The table lists the shear modulus, density and Debye temperature of 19 crystals that contain phosphorus, calculated with PBEsol in VASP 6.6.1.

```json
[
  {"crystal": "B3AsPN (P3m1)", "shear modulus (GPa)": 91.89, "density (g/cm³)": 4.06, "elastic Debye temperature (K)": 723.70},
  {"crystal": "InB2PN2 (I-4m2)", "shear modulus (GPa)": 117.75, "density (g/cm³)": 5.07, "elastic Debye temperature (K)": 722.80},
  {"crystal": "Mo3PC2 (R32)", "shear modulus (GPa)": 186.13, "density (g/cm³)": 8.19, "elastic Debye temperature (K)": 696.08},
  {"crystal": "AlGaPN (Pmn2_1)", "shear modulus (GPa)": 56.58, "density (g/cm³)": 3.88, "elastic Debye temperature (K)": 512.17},
  {"crystal": "LiRuP (P-62m)", "shear modulus (GPa)": 77.08, "density (g/cm³)": 6.22, "elastic Debye temperature (K)": 505.35},
  {"crystal": "Al2GaP3 (I-4m2)", "shear modulus (GPa)": 47.97, "density (g/cm³)": 2.94, "elastic Debye temperature (K)": 489.44},
  {"crystal": "TaNb3As2P2 (Cm)", "shear modulus (GPa)": 105.35, "density (g/cm³)": 8.54, "elastic Debye temperature (K)": 458.69},
  {"crystal": "Y3ScP4 (Pm-3m)", "shear modulus (GPa)": 63.25, "density (g/cm³)": 4.29, "elastic Debye temperature (K)": 458.14},
  {"crystal": "Al2Ga2InP5 (Imm2)", "shear modulus (GPa)": 44.80, "density (g/cm³)": 3.62, "elastic Debye temperature (K)": 420.67},
  {"crystal": "Ga3InP4 (I-42m)", "shear modulus (GPa)": 46.48, "density (g/cm³)": 4.36, "elastic Debye temperature (K)": 389.39},
  {"crystal": "Al4As2PN (R3m)", "shear modulus (GPa)": 30.92, "density (g/cm³)": 3.32, "elastic Debye temperature (K)": 382.88},
  {"crystal": "Al6Sb2As3P (P31m)", "shear modulus (GPa)": 34.76, "density (g/cm³)": 3.75, "elastic Debye temperature (K)": 348.19},
  {"crystal": "Ga6Sb2AsP3 (P3m1)", "shear modulus (GPa)": 40.49, "density (g/cm³)": 4.94, "elastic Debye temperature (K)": 331.52},
  {"crystal": "BaIn2P2 (P6_3/mmc)", "shear modulus (GPa)": 33.36, "density (g/cm³)": 5.23, "elastic Debye temperature (K)": 277.20},
  {"crystal": "In5As3P2 (R3m)", "shear modulus (GPa)": 28.45, "density (g/cm³)": 5.27, "elastic Debye temperature (K)": 256.88},
  {"crystal": "GaIn4Sb2P3 (R3m)", "shear modulus (GPa)": 24.20, "density (g/cm³)": 5.16, "elastic Debye temperature (K)": 237.79},
  {"crystal": "In4Sb2AsP (P3m1)", "shear modulus (GPa)": 21.92, "density (g/cm³)": 5.48, "elastic Debye temperature (K)": 212.71},
  {"crystal": "Zn6P3I2Br (P31m)", "shear modulus (GPa)": 14.66, "density (g/cm³)": 4.60, "elastic Debye temperature (K)": 203.88},
  {"crystal": "YP (zinc blende)", "shear modulus (GPa)": 6.43, "density (g/cm³)": 3.30, "elastic Debye temperature (K)": 152.07}
]
```

B3AsPN has the highest Debye temperature in the table (723.70 K). The lowest Debye temperature is found for YP (152.07 K). As a rule, a higher shear modulus goes with a higher Debye temperature, though not in every case.

TaNb3As2P2 and AlGaPN run against this tendency. Although the shear modulus of TaNb3As2P2 is higher, 105.35 GPa as against 56.58 GPa, its Debye temperature (458.69 K) is lower than that of AlGaPN (512.17 K). Averaged over the 4 crystals that contain nitrogen, the Debye temperature is 585.39 K, compared with 362.53 K for the rest.